**Calculated distance to the site's neighbours and change in volume per atom of point defects in crystals that contain oxygen**

So far I have finished 9 point defects in crystals that contain oxygen. The table shows their distance to the site's neighbours and change in volume per atom, all calculated with PET-OMat-S in UPET.

```
crystal    crystal structure                      defect  mean distance to neighbours (Å)  change in volume (%)
Na2HfZnO4               C2/m                    16.7% La                            2.361                  2.78
WO3                   P6/mmm                    11.1% Hf                            2.046                  2.16
HfTi3O8                P-4m2                    8.33% Nb                            2.009                  0.99
AuO                   P2_1/c   N-doped, cell of 32 atoms                            1.972                  0.43
ZnSnO3                  C2/m  Ta-doped, cell of 30 atoms                            2.052                  0.06
La3SbO3                 C2/m                      25% Ge                            3.806                 −0.49
MoO3               ReO3 type   V-doped, cell of 32 atoms                            1.900                 −0.96
Li2MnO2                P-3m1                       25% N                            2.099                 −1.53
YTaO4                   C2/c  Hf-doped, cell of 24 atoms                            2.241                 −3.20
```

The change in volume per atom ranges from −3.20 % for Hf-doped YTaO4 to 2.78 % for Na2HfZnO4 with 16.7% La. Knowing the distance to the site's neighbours of a crystal here tells me little about its change in volume per atom.